Films that contain titanium: mean nearest-neighbour distance and surface energy

Here we look at 9 films that contain titanium. Their mean nearest-neighbour distance and surface energy were calculated with MACE-MPA-0+D3(BJ) in MACE and are given in the table.

```
crystal         crystal structure    film  mean nearest-neighbour distance (Å)  surface energy (J/m²)
Sc2TiSiO7(010)                 Cm  13.0 Å                                 1.78                   1.58
TiVO4(010)                 Pmn2_1   7.4 Å                                 1.84                   0.87
MgTi2O5(001)                 Cmcm  10.1 Å                                 1.85                   1.47
TiO2(100)                P4_2/mnm   7.0 Å                                 1.89                   1.09
MgTiN2(001)                  Pnma   7.1 Å                                 1.94                   2.10
CaTiO3(001)                  Pnma  10.7 Å                                 1.96                   1.33
ZrTiO4(100)                  C2/m   5.1 Å                                 1.98                   1.25
ZrTiPb2O6(010)               Amm2   8.0 Å                                 2.04                   0.95
KLaTiO4(100)               P4/nmm   9.5 Å                                 2.11                   1.10
```

KLaTiO4(100) has the largest mean nearest-neighbour distance here, 2.11 Å, while Sc2TiSiO7(010) has the smallest mean nearest-neighbour distance, 1.78 Å. The surface energy does not follow the mean nearest-neighbour distance in any obvious direction for this set. Compare TiVO4(010) and MgTi2O5(001). Their mean nearest-neighbour distances are close, at 1.84 Å and 1.85 Å, while the surface energy is 0.87 J/m² for TiVO4(010) and 1.47 J/m² for MgTi2O5(001).